## The net spin moment per atom, formation energy and mean nearest-neighbour distance of crystals that contain barium, as calculated

Below, the net spin moment per atom, formation energy and mean nearest-neighbour distance are listed for 6 crystals that contain barium. These values were obtained from calculations with PBE in VASP. The mean atomic mass is not a result of the calculations but follows directly from the formula.

```
crystal,structure,net moment per atom (μB),formation energy (eV/atom),mean nearest-neighbour distance (Å),mean atomic mass (u)
BaVBi2,I4/mmm,0.00,-0.253,3.1256,152
BaFeAuAs2,I-4m2,0.00,-0.481,2.7484,108
Ba2VRuO6,P4/mmm,0.15,-2.216,2.1363,52
Ba2MnMoO6,I4/mmm,0.47,-2.394,2.1593,52
Ba2TaFeO6,Fm-3m,0.50,-2.594,2.1958,61
Ba2TiVO6,P4/mmm,0.10,-2.902,2.1482,47
```

The formation energy is highest for BaVBi2 (−0.253 eV/atom) and lowest for Ba2TiVO6 (−2.902 eV/atom). A tendency can be seen for the mean atomic mass to be higher where the formation energy is higher. Against this tendency, Ba2VRuO6 has a higher formation energy than Ba2TaFeO6 (−2.216 eV/atom against −2.594 eV/atom) and still a lower mean atomic mass (52 u against 61 u).